## Sheets that contain germanium: minimum direct gap and mean nearest-neighbour distance

Using GPAW at the MS2 level, we obtain the minimum direct gap and mean nearest-neighbour distance for 9 sheets that contain germanium. The table below summarizes them.

```
crystal,minimum direct gap (eV),mean nearest-neighbour distance (Å)
GeC,2.293,1.87
GeSeS,1.025,2.46
GeSn2Se3S3,1.474,2.51
GaGeTe,1.380,2.51
GeSb2S4,0.460,2.64
GeSb2Se4,0.434,2.75
InGeBiTe4,0.869,2.93
GeBiSbTe4,0.621,2.96
GeI2,2.727,3.00
```

For the mean nearest-neighbour distance, GeI2 marks the upper end of the table at 3.00 Å, and GeC marks the lower end at 1.87 Å. Knowing the minimum direct gap of a crystal in this table tells little about its mean nearest-neighbour distance.